**Table of density and volume per atom for crystals that contain sulfur**

Calculations with PBE+D3(BJ) in VASP 6.6.1 were carried out for 11 crystals that contain sulfur, and the resulting density and volume per atom are collected below. Mean atomic masses are given for reference and were obtained from the formulae, not from the calculations.

| crystal | density (g/cm³) | mean atomic mass (u) | volume per atom (Å³) |
|---|---|---|---|
| TeS2 (C2) | 4.306 | 63.9 | 24.6 |
| Zr4TeSe4S3 (Cm) | 5.211 | 75.4 | 24.0 |
| TiSn2Se4S2 (P3m1) | 5.331 | 73.9 | 23.0 |
| HfSnSeS3 (P3m1) | 5.770 | 78.7 | 22.7 |
| As2Se3S11 (P-1) | 3.422 | 46.2 | 22.4 |
| Zr2SeS3 (P-6m2) | 4.441 | 59.6 | 22.3 |
| Zn3In2S6 (P3m1) | 4.373 | 56.2 | 21.3 |
| TiSn2S6 (P-3m1) | 4.167 | 53.1 | 21.1 |
| Ta2NiS5 (Cmcm) | 6.382 | 72.6 | 18.9 |
| ZrMo3S8 (P-6m2) | 4.825 | 53.0 | 18.2 |
| Ti3MoS8 (P-6m2) | 3.820 | 41.3 | 18.0 |

The mean atomic mass and the volume per atom tend to rise together, with a higher mean atomic mass usually accompanied by a larger volume per atom. An exception is seen for Ta2NiS5 and As2Se3S11: Ta2NiS5 has the higher mean atomic mass of the two (72.6 u against 46.2 u), yet its volume per atom is smaller (18.9 Å³ against 22.4 Å³). For TeS2, a volume per atom of 24.6 Å³ is obtained, the largest in the table. The smallest, 18.0 Å³, is obtained for Ti3MoS8.